For 8 films that contain oxygen, band gap, electron affinity and ionisation energy were computed at the HSE06@PBE level with GPAW 26.7.0, as listed below. All geometries come from a prior relaxation with PBE.

| crystal | crystal structure | film | band gap (eV) | electron affinity (eV) | ionisation energy (eV) |
|---|---|---|---|---|---|
| Ga2SiGeO7(010) | Cm | 8.1 Å | 3.54 | 5.17 | 8.7 |
| AgIO4(110) | I-42m | 3.7 Å | 2.91 | 5.48 | 8.4 |
| HfSnO4(001) | P2/c | 5.3 Å | 3.72 | 3.54 | 7.3 |
| ZrO2(001) | I4_1/amd | 5.4 Å | 5.50 | 1.63 | 7.1 |
| Na2ZnGeO4(010) | C2/m | 6.1 Å | 4.09 | 2.63 | 6.7 |
| Zn3CdO4(10-10) | – | 11 Å, Cd at the surface | 1.98 | 4.53 | 6.5 |
| BaO2(001) | I4/mmm | 3.5 Å | 4.42 | 1.12 | 5.5 |
| Bi2SO2(101) | I4/mmm | 11.1 Å | 2.52 | 2.90 | 5.4 |

As a rule, the entries with larger band gaps show smaller electron affinities. Ga2SiGeO7(010) and Bi2SO2(101) go against this: Ga2SiGeO7(010) has the larger band gap (3.54 eV against 2.52 eV), yet its electron affinity is larger, 5.17 eV against 2.90 eV. Another case is AgIO4(110) against Zn3CdO4(10-10). The band gap is 2.91 eV for AgIO4(110) and 1.98 eV for Zn3CdO4(10-10), so AgIO4(110) has the larger band gap. Its electron affinity, however, is larger, at 5.48 eV compared with 4.53 eV for Zn3CdO4(10-10). The electron affinity ranges from 1.12 eV for BaO2(001) to 5.48 eV for AgIO4(110).